Calculated values of formation energy and band gap are reported here for 10 crystals of space group Ima2. They were obtained with SIESTA at the PBE level. The mean atomic mass listed in the table is not a calculated quantity but follows directly from the chemical formula.

| crystal | mean atomic mass (u) | formation energy (eV/atom) | band gap (eV) |
|---|---|---|---|
| FeCoB | 41.9 | −0.32 | 0.000 |
| Zn2SeS | 60.4 | −0.78 | 1.591 |
| Ta2NbCN2 | 82.5 | −1.05 | 0.000 |
| YAlN2 | 36.0 | −1.37 | 1.498 |
| MgZnO2 | 30.4 | −2.04 | 1.835 |
| Ca2In2O5 | 43.3 | −2.17 | 1.088 |
| Sr2In2O5 | 53.9 | −2.24 | 1.019 |
| Ca2Ga2O5 | 33.3 | −2.43 | 2.164 |
| SiO2 | 20.0 | −2.66 | 6.394 |
| Ca2Sc2O5 | 27.8 | −3.34 | 3.686 |

In most cases, a crystal whose band gap is larger has a formation energy that is lower. Zn2SeS and Sr2In2O5 provide a counterexample. The band gap of Zn2SeS is larger (1.591 eV against 1.019 eV), but the formation energy of Zn2SeS is higher (−0.78 eV/atom against −2.24 eV/atom). Across the table, the formation energy is highest for FeCoB (−0.32 eV/atom) and lowest for Ca2Sc2O5 (−3.34 eV/atom). The 6 crystals that contain oxygen have a mean formation energy of −2.48 eV/atom, compared with −0.88 eV/atom for the remainder.

As is usual for PBE, the calculated band gaps are expected to be smaller than those obtained from measurement.